Here are 12 crystals that contain tungsten with their maximum instantaneous d-shell moment and band gap. These values come from PBEsol+DMFT calculations run in w2dynamics 1.1.5 on the bands of Quantum ESPRESSO 7.5. Before these calculations, the structures had been relaxed with a different method, r2SCAN+D3(BJ). DMFT describes the paramagnet at 600 K.

```
crystal,structure,max. instantaneous moment of a d shell (μB),band gap (eV)
TiWSe2S2,P3m1,1.484,0.00
TiWS4,Cm,1.514,0.00
Nb2WS6,P-6m2,1.689,0.00
WMo3S8,Imm2,1.725,0.87
WMo2S6,P-6m2,1.725,0.86
WMo3SeS7,Cm,1.733,0.90
NbW2MoS8,Pmm2,1.740,0.00
WMoSe2S2,P3m1,1.741,0.85
WMo3Se6S2,Cm,1.749,0.87
WMo3Se8,Imm2,1.756,0.89
VWS4,Cm,1.797,0.00
V2WSe4S2,P3m1,1.862,0.00
```

In this table I can't see any clear relation between maximum instantaneous d-shell moment and band gap. The maximum instantaneous d-shell moment ranges from 1.484 μB for TiWSe2S2 up to 1.862 μB for V2WSe4S2. WMo3S8 and NbW2MoS8 have nearly the same maximum instantaneous d-shell moment (1.725 μB and 1.740 μB), but their band gap differs clearly: 0.87 eV against 0.00 eV.